# Calculated minimum optical phonon frequency and elastic constant C44 across crystals of space group I4_1md

This table gives the minimum optical phonon frequency and elastic constant C44 of 11 crystals of space group I4_1md. Every value was computed with SevenNet-l3i5 using SevenNet 0.13.0.

```
crystal  min. optical phonon at Γ (cm⁻¹)  C44 (GPa)
HfNbO4                             67.73      56.46
InIrO4                             87.29      64.14
TiMoN                             119.04      73.47
NbAs                              128.97      73.73
HfVO4                              97.61      78.96
GaIrO4                            124.24      91.65
HfGeO4                             88.79     106.81
SiCO4                             172.72     112.89
AlIrO4                            151.81     119.04
TiSiO4                            122.43     139.94
CrFeB2                            138.84     141.75
```

Values of minimum optical phonon frequency range from 67.73 cm⁻¹ for HfNbO4 up to 172.72 cm⁻¹ for SiCO4. Sorting by elastic constant C44 shows a tendency: the higher the elastic constant C44, the higher the minimum optical phonon frequency, with some departures. Consider HfGeO4 and NbAs. Although the elastic constant C44 of HfGeO4 is higher (106.81 GPa against 73.73 GPa), its minimum optical phonon frequency is lower: 88.79 cm⁻¹ against 128.97 cm⁻¹. For AlIrO4 151.81 cm⁻¹, GaIrO4 124.24 cm⁻¹, InIrO4 87.29 cm⁻¹, where one element moves down its group, the minimum optical phonon frequency goes down at every step. Mean minimum optical phonon frequency: 84.71 cm⁻¹ for the 3 crystals that contain hafnium, 130.67 cm⁻¹ for the others.